Calculated minimum direct gaps of crystals that contain oxygen

The table lists the minimum direct gaps of 9 crystals that contain oxygen, as calculated with G0W0@PBEsol in VASP. The crystal structures had been relaxed with PBE before these calculations were made. The mean atomic mass is included for reference and follows from the formula rather than from the calculations.

| crystal | structure | minimum direct gap (eV) | mean atomic mass (u) |
|---|---|---|---|
| HfSi2PbN4O2 | P1 | 2.471 | 52.99 |
| SiO2 | P3_221 | 9.070 | 20.03 |
| K2TaNbO6 | Fm-3m | 2.744 | 44.80 |
| Li2HfWO6 | R3 | 4.814 | 47.22 |
| SrTiO3 | Amm2 | 4.112 | 36.70 |
| LaScAl2O6 | P3m1 | 4.433 | 33.38 |
| ScAlO3 | R32 | 7.015 | 23.99 |
| PbTiO3 | R32 | 1.404 | 60.61 |
| GeSnO4 | Pmn2_1 | 2.092 | 42.56 |

Where the mean atomic mass is higher, the minimum direct gap is mostly smaller. Against the trend, a higher mean atomic mass is found for Li2HfWO6 than for SrTiO3 (47.22 u and 36.70 u), whereas the minimum direct gap of Li2HfWO6 is larger: 4.814 eV, compared with 4.112 eV. The minimum direct gap ranges from 1.404 eV for PbTiO3 to 9.070 eV for SiO2.